The table lists 8 films with (11-20) faces. For each, it gives the electron affinity and band gap. All values were calculated with TPSS in VASP. Before these calculations, the structures were relaxed. The method for that step was r2SCAN.

```json
[
  {"crystal": "K2PtC2(11-20)", "crystal structure": "P-3m1", "film": "10.2 Å", "electron affinity (eV)": 1.44, "band gap (eV)": 0.68},
  {"crystal": "Al4GaSb5(11-20)", "crystal structure": "R3m", "film": "8.7 Å", "electron affinity (eV)": 4.04, "band gap (eV)": 0.80},
  {"crystal": "TiSi3C4(11-20)", "crystal structure": "P3m1", "film": "7.8 Å", "electron affinity (eV)": 3.76, "band gap (eV)": 0.84},
  {"crystal": "Cs2O(11-20)", "crystal structure": "R-3m", "film": "14.4 Å", "electron affinity (eV)": 1.07, "band gap (eV)": 0.99},
  {"crystal": "NaSnP(11-20)", "crystal structure": "P6_3mc", "film": "7.9 Å", "electron affinity (eV)": 2.57, "band gap (eV)": 1.11},
  {"crystal": "AlBN2(11-20)", "crystal structure": "P3m1", "film": "4.3 Å", "electron affinity (eV)": 2.82, "band gap (eV)": 2.10},
  {"crystal": "ScAlN2(11-20)", "crystal structure": "P3m1", "film": "10.0 Å", "electron affinity (eV)": 1.85, "band gap (eV)": 2.30},
  {"crystal": "Zn3SeS2(11-20)", "crystal structure": "P3m1", "film": "5.8 Å", "electron affinity (eV)": 3.46, "band gap (eV)": 2.44}
]
```

The band gap and the electron affinity show no clear relation in this table.